We calculated the density of states near the Fermi level and distance to the site's neighbours of 13 point defects in crystals that contain copper with HSE06, using the unnamed code. The results are collected in the table.

```
crystal	crystal structure	defect	DOS within 0.4 eV of the Fermi level (states/eV per atom)	mean distance to neighbours (Å)
CuPd2Sn	Pmmm	12.5% Au	0.33	2.87
Ti2Al2Cu2PtIr	P-4m2	Pb-doped, cell of 32 atoms	0.38	2.78
NiCuPdSn	Pmmm	12.5% Ag	0.32	2.76
Ti2Cu	I4/mmm	20% Ni	0.39	2.75
CuAu	P4/mmm	Pt-doped, cell of 32 atoms	0.21	2.73
Cu3Sn	P6_3/mmc	Ni-doped, cell of 24 atoms	0.23	2.70
CoCuSn4	P4/mmm	Ni-doped, cell of 24 atoms	0.33	2.69
Cu3Au	Cu3Au type	Pd-doped, cell of 32 atoms	0.21	2.64
Al2Cu	I4/mcm	12.5% Ir	0.29	2.55
Al3Cu2	P-3m1	Ga-doped, cell of 30 atoms	0.22	2.52
MgCu2O3	Pmmn	16.7% F	0.26	2.29
SrCu2O3	Cmmm	Li-doped, cell of 36 atoms	0.20	1.99
CaCu2O3	Pmmn	8.33% H	0.18	1.60
```

The distance to the site's neighbours ranged from 1.60 Å for CaCu2O3 with 8.33% H to 2.87 Å for CuPd2Sn with 12.5% Au. Crystals with a larger distance to the site's neighbours mostly had a higher density of states near the Fermi level as well, though not in every case.

Pt-doped CuAu and Al2Cu with 12.5% Ir went against the tendency. The distance to the site's neighbours was larger for Pt-doped CuAu (2.73 Å) than for Al2Cu with 12.5% Ir (2.55 Å), while the density of states near the Fermi level of Pt-doped CuAu (0.21 states/eV per atom) was lower than that of Al2Cu with 12.5% Ir (0.29 states/eV per atom). For the 3 crystals that contain oxygen, the mean distance to the site's neighbours came to 1.96 Å, compared with 2.70 Å for the others.